# Crystals that contain lead: formation energy, density and volume per atom

Calculations with PET-MAD-S 1.6, carried out in UPET 0.3.1, provide the formation energy, density and volume per atom of the 9 crystals that contain lead listed in the table below.

\begin{tabular}{lrrr}
\hline
crystal & formation energy (eV/atom) & density (g/cm³) & volume per atom (Å³) \\
\hline
Hg3Pb2Te4Se (Imm2) & -0.275 & 7.151 & 37.28 \\
SiSnPb2P4 (I-4) & 0.032 & 5.611 & 25.35 \\
LiPbAs (P4\_2/mmc) & -0.260 & 5.700 & 28.07 \\
Li4PbSe2I2 (P4/mmm) & -1.189 & 4.293 & 27.80 \\
Sn2Pb4TeSe2S3 (Cm) & -0.570 & 6.927 & 28.93 \\
ThPb (CsCl type) & -0.427 & 12.128 & 30.07 \\
SiPb2C (Pmm2) & 0.436 & 7.747 & 24.35 \\
Si2Pb3C3 (Pm) & 0.782 & 6.814 & 21.74 \\
Nb6InPb (Pm-3) & -0.026 & 9.588 & 19.04 \\
\hline
\end{tabular}

The formation energy and the volume per atom tend to move in opposite directions: crystals with a higher formation energy mostly show a smaller volume per atom. Hg3Pb2Te4Se departs from this tendency: its formation energy is higher than that of Li4PbSe2I2 (-0.275 eV/atom against -1.189 eV/atom), yet its volume per atom is larger (37.28 Å³ against 27.80 Å³).